The substitution energy and maximum atomic spin moment of point defects in crystals that contain oxygen

The table below holds the substitution energy and maximum atomic spin moment of 10 point defects in crystals that contain oxygen. All values were calculated with PBEsol in VASP.

| crystal | crystal structure | defect | substitution energy (eV) | max. spin moment of an atom (μB) |
|---|---|---|---|---|
| MgCdSiSnO6 | R3 | Au-doped, cell of 40 atoms | 7.90 | 0.49 |
| AlCuO2 | R-3m | Zn-doped, +0.8% biaxial strain in the (0001) plane, cell of 28 atoms | 4.79 | 0.12 |
| ZnSe2O5 | Pbcn | N-doped, cell of 32 atoms | 4.02 | 0.33 |
| Ba2TaBiO6 | R-3 | W-doped, cell of 40 atoms | 3.53 | 0.57 |
| V2ZnO4 | I4_1/amd | Sn-doped, cell of 28 atoms | 2.96 | 1.90 |
| CoNiO2 | R-3m | Bi-doped, cell of 28 atoms | 2.82 | 0.49 |
| AlInO3 | R32 | Pb-doped, cell of 40 atoms | 2.76 | 0.22 |
| ZrO2 | P4_2/nmc | Y-doped, cell of 24 atoms | 2.18 | 0.06 |
| ZnO | zinc blende | Co-doped, cell of 32 atoms | 1.87 | 2.49 |
| LiNbZnO4 | P4_122 | Ti-doped, cell of 28 atoms | 1.54 | 0.10 |

Across these crystals, the substitution energy gives no clear indication of the maximum atomic spin moment. In the table, the highest substitution energy belongs to Au-doped MgCdSiSnO6 (7.90 eV) and the lowest substitution energy to Ti-doped LiNbZnO4 (1.54 eV).

The defects are neutral, and their energies refer to atoms exchanged with the pure elements.